Volume per atom, shear modulus and longitudinal speed of sound for a set of crystals of three elements

For 16 crystals of three elements, we collect here the volume per atom, shear modulus and longitudinal speed of sound as obtained from PBEsol calculations carried out in the unnamed plane-wave code.

```
crystal   structure  volume per atom (Å³)  shear modulus (GPa)  longitudinal speed of sound (km/s)
Al3GaO6         R-3                   9.3               118.08                                8.93
TaNbN2         Pmm2                  10.6               243.15                                7.57
Mo2BAs        P-6m2                  13.2               138.36                                6.99
ZrMoN          P3m1                  13.8               114.09                                6.83
LiScGe       P6_3mc                  16.6                61.82                                6.13
Ti3Ru2W      P4/mmm                  14.6                98.29                                5.95
AlCuIr         P3m1                  13.4                83.23                                5.13
ZrTiRe4      P6_3mc                  16.5                71.71                                4.99
AlInAs2       P-4m2                  25.3                32.21                                4.72
Mg2Cd3S5      I-4m2                  23.8                17.70                                4.67
CdPbO3          R-3                  13.9                37.92                                4.47
Th2GaH4      I4/mcm                  12.9                65.51                                4.44
Ca2MgSe3         Cc                  31.4                 5.96                                3.88
SnPb3S4        Cmmm                  25.2                32.46                                3.80
Sn3PbSe4      Pm-3m                  26.9                30.33                                3.78
FeCu3Se4      P-43m                  20.0                17.70                                3.19
```

The volume per atom and the shear modulus broadly move in opposite directions: where the volume per atom is larger, the shear modulus is usually lower. Among the departures from this tendency is ZrMoN. Its volume per atom of 13.8 Å³ exceeds the 12.9 Å³ of Th2GaH4, whereas its shear modulus (114.09 GPa) is higher than the 65.51 GPa found for Th2GaH4. In terms of volume per atom, the table spans from Al3GaO6, at 9.3 Å³, up to Ca2MgSe3, at 31.4 Å³.